**Point defects in crystals that contain tantalum: density of states near the Fermi level and defect formation energy**

Listed here are 15 point defects in crystals that contain tantalum together with their density of states near the Fermi level and defect formation energy, each calculated with r2SCAN in VASP.

```
crystal	crystal structure	defect	DOS within 0.4 eV of the Fermi level (states/eV per atom)	defect formation energy (eV)
TaW2	Fmmm	H interstitial, cell of 37 atoms	0.425	0.1
ZrTa2C3	P2/m	Ta vacancy (site 3 of 3), cell of 23 atoms	0.210	5.7
TiTaSi4	Amm2	Ti vacancy, cell of 29 atoms	0.298	2.0
Ti3Ta3Al2C4	P3m1	Al vacancy (next to 6 Al and 6 Ti), cell of 47 atoms	0.403	3.2
TaNbW2	Pmmm	Ta vacancy, cell of 31 atoms	0.701	3.7
Ti7TaC4	R3m	Ti vacancy (site 3 of 3), cell of 23 atoms	0.553	4.6
TaSiC2	R3m	C-on-Si antisite, cell of 28 atoms	0.344	4.7
HfTaNbC3	I4mm	Ta-on-Hf antisite, cell of 30 atoms	0.306	0.8
Ta3V3B4	P2/m	B vacancy (site 1 of 2), cell of 29 atoms	0.424	3.1
TaNb2C3	P2/m	C vacancy (site 3 of 4), cell of 23 atoms	0.342	0.6
HfTaSi2	P4/mmm	Hf vacancy, cell of 31 atoms	0.478	3.0
TaNb3VN5	P3m1	N vacancy (site 4 of 5), cell of 39 atoms	0.190	4.9
Ti2TaNbAl12	Pmmm	Ta-on-Ti antisite, cell of 32 atoms	0.260	0.2
TaNbCN	P3m1	N-on-C antisite, cell of 36 atoms	0.472	-2.2
TiTaNbC3	I4mm	C vacancy (next to 1 Nb, 1 Ta and 4 Ti), cell of 29 atoms	0.321	0.9
```

Of the crystals in the table, the Ta vacancy in ZrTa2C3 has the highest defect formation energy (5.7 eV) and the N-on-C antisite in TaNbCN the lowest (-2.2 eV). Within this set, the density of states near the Fermi level shows no evident dependence on the defect formation energy. Averaged over the 7 crystals that contain niobium, the defect formation energy is 1.3 eV. For the others the average is 3.3 eV. All defects are taken as neutral. Their energies are given for exchange of atoms with the pure elements.